## Films that contain platinum and their computed mean nearest-neighbour distance and surface energy

For 16 films that contain platinum, the following table gives the mean nearest-neighbour distance and surface energy. These values come from calculations with PET-OMat-S, carried out in UPET.

```
crystal            crystal structure    film  mean nearest-neighbour distance (Å)  surface energy (J/m²)
PtP2(001)                       Pa-3  11.4 Å                               2.2492                  1.346
CoNiPt2Si2(11-20)                R3m   3.8 Å                               2.2841                  1.688
Mn2PtRuP2(100)                Pmn2_1   7.3 Å                               2.3347                  1.314
Ni2Pd3PtSi3(010)                Amm2   5.3 Å                               2.3407                  1.750
NiPt5Si3(010)                   Amm2  22.5 Å                               2.4031                  1.374
NiCu3Pt2(10-10)                P-3m1   4.7 Å                               2.4775                  1.781
Al2NiPt(100)                    P2_1   9.5 Å                               2.4785                  1.551
V8Pt(101)                     I4/mmm   8.6 Å                               2.4825                  2.592
Ni3Pt(001)                      C2/c   7.3 Å                               2.4831                  2.200
MnFeCoPt(110)                   P4mm   6.0 Å                               2.4871                  1.961
Al3CoPtIr(110)                  P4mm   4.1 Å                               2.5270                  1.767
PdPt3Mo2(110)                   Pmm2   9.0 Å                               2.6273                  1.818
Ca2ZnPt(010)                    Amm2   4.2 Å                               2.7045                  0.577
Pt2Mo(001)                      Immm   8.3 Å                               2.7311                  2.113
PtTe(10-10)                NiAs type  14.6 Å                               2.7971                  0.325
YCdPt(110)                      I4mm  10.3 Å                               2.8748                  0.801
```

No clear trend emerges when the mean nearest-neighbour distance is set against the surface energy for the crystals listed here.